Computed density of states near the Fermi level and net spin moment per atom of crystals that contain caesium

For 6 crystals that contain caesium, the table gives density of states near the Fermi level and net spin moment per atom. The values come from PBE calculations run in Quantum ESPRESSO 7.5. Unlike the other columns, the mean atomic mass needs no calculation beyond the formula.

```
crystal,structure,DOS within 0.2 eV of the Fermi level (states/eV per atom),mean atomic mass (u),net moment per atom (μB)
Cs2MoCl6,Fm-3m,0.768,63.83,0.2
Cs2CuF6,Fm-3m,0.605,49.26,0.1
Cs2MnAuCl6,P-3m1,0.538,73.04,0.4
Cs2Mn3SeN2,P6/mmm,0.472,67.20,1.7
CsMn2B2,I4/mmm,0.376,52.88,0.8
CsYMn2O6,P-6m2,0.123,42.77,0.6
```

Of all entries, Cs2Mn3SeN2 has the largest net spin moment per atom (1.7 μB) and Cs2CuF6 the smallest (0.1 μB). As a rule, the entries with a higher density of states near the Fermi level are those with a smaller net spin moment per atom. Cs2Mn3SeN2 and CsYMn2O6 go against this: Cs2Mn3SeN2 has the higher density of states near the Fermi level of the two (0.472 states/eV per atom against 0.123 states/eV per atom), yet its net spin moment per atom is larger, 1.7 μB against 0.6 μB.